### Table of mean nearest-neighbour distance and minimum direct gap for films that contain arsenic

The table lists the mean nearest-neighbour distance and minimum direct gap of 12 films that contain arsenic. All values were calculated with r2SCAN in VASP.

```
crystal           crystal structure                     film  mean nearest-neighbour distance (Å)  minimum direct gap (eV)
PtSbAs(001)                   P2_13                   12.4 Å                                 2.52                      0.2
In3Sb2As(010)                  Imm2                   13.5 Å                                 2.71                      0.6
LuZnCuAs2(11-20)               P3m1                    6.0 Å                                 2.49                      0.6
AlIn2Sb2As(010)                Imm2                    6.6 Å                                 2.67                      0.9
Ga3In2As5(010)                   Cm                    6.2 Å                                 2.48                      0.9
Ga2InAs3(010)                  Imm2                    6.2 Å                                 2.48                      1.2
Ga3InAs2P2(010)                  Cm                   10.0 Å                                 2.39                      1.4
Al2SbAs(11-20)                  R3m                    8.4 Å                                 2.49                      1.6
Al3AsPN(11-20)                 P3m1                    7.3 Å                                 2.10                      1.7
GaAs(001)                      Pa-3                    7.1 Å                                 2.42                      1.9
AlAs(110)                         –  12 Å, As at the surface                                 2.44                      1.9
Al2AsP(110)                  Pmn2_1                    6.8 Å                                 2.33                      2.2
```

In3Sb2As(010) has the largest mean nearest-neighbour distance of the table, 2.71 Å. Al3AsPN(11-20) has the smallest, 2.10 Å. Crystals with a larger minimum direct gap mostly have a smaller mean nearest-neighbour distance. An exception appears with AlIn2Sb2As(010) and LuZnCuAs2(11-20). With 0.9 eV, AlIn2Sb2As(010) has the larger minimum direct gap, while LuZnCuAs2(11-20) has 0.6 eV. The mean nearest-neighbour distance of AlIn2Sb2As(010), 2.67 Å, is larger than the 2.49 Å of LuZnCuAs2(11-20).